## Table of maximum atomic spin moment, density of states near the Fermi level and degree of spin polarisation near the Fermi level for crystals that contain manganese

The table lists the maximum atomic spin moment, density of states near the Fermi level and degree of spin polarisation near the Fermi level of 7 crystals that contain manganese, as calculated with rSCAN in VASP. All structures had been relaxed beforehand, with LDA. The mean atomic mass is derived from the formula of each crystal rather than calculated.

<table>
<tr><th>crystal</th><th>structure</th><th>mean atomic mass (u)</th><th>max. spin moment of an atom (μB)</th><th>DOS within 0.2 eV of the Fermi level (states/eV per atom)</th><th>degree of spin polarisation (%)</th></tr>
<tr><td>MnHgTeSe</td><td>R-3m</td><td>115.52</td><td>3.34</td><td>0.314</td><td>38</td></tr>
<tr><td>MnCdTeSe</td><td>R-3m</td><td>93.48</td><td>4.19</td><td>0.427</td><td>7</td></tr>
<tr><td>MnGa2Co</td><td>Heusler</td><td>63.33</td><td>3.37</td><td>0.367</td><td>11</td></tr>
<tr><td>MnCrGa2</td><td>Heusler</td><td>61.59</td><td>2.50</td><td>0.430</td><td>58</td></tr>
<tr><td>MnFe3</td><td>P4/mmm</td><td>55.62</td><td>2.47</td><td>0.636</td><td>38</td></tr>
<tr><td>ScMn2CrN</td><td>P4/mmm</td><td>44.17</td><td>2.29</td><td>0.597</td><td>42</td></tr>
<tr><td>Mn2CrAlN</td><td>P4/mmm</td><td>40.57</td><td>2.51</td><td>0.601</td><td>17</td></tr>
</table>

Among the listed crystals, the degree of spin polarisation near the Fermi level is highest for MnCrGa2, at 58 %, and lowest for MnCdTeSe, at 7 %. When the crystals are compared by maximum atomic spin moment, those with the larger values are mostly found to have a lower degree of spin polarisation near the Fermi level. This does not hold for every pair. MnHgTeSe has a larger maximum atomic spin moment than Mn2CrAlN (3.34 μB against 2.51 μB), but a higher degree of spin polarisation near the Fermi level (38 % against 17 %).